For 6 crystals that contain phosphorus, the band gap and maximum atomic spin moment were calculated with HSE06 using the unnamed code, and the results are collected in the table. Before these calculations, the structures were relaxed with PBE. The mean atomic mass in the table was not a result of the calculations but followed from the formula of each crystal.

```
crystal           mean atomic mass (u)  band gap (eV)  max. spin moment of an atom (μB)
NiSnPF (P4/mmm)                  56.84           0.00                              1.03
Ba2VPO6 (P4/mmm)                 45.26           0.00                              1.50
Mn4P (Pm-3m)                     50.15           0.00                              4.41
VP2O7 (P2_1)                     22.49           2.77                              0.81
KCrP2S7 (C2)                     34.31           2.94                              2.82
Mn2P2O7 (C2/m)                   25.80           4.41                              4.28
```

The maximum atomic spin moment ranged from 0.81 μB for VP2O7 to 4.41 μB for Mn4P, so these two crystals had the smallest and the largest maximum atomic spin moment in the set. Within this set, knowing the maximum atomic spin moment of a crystal said little about its mean atomic mass.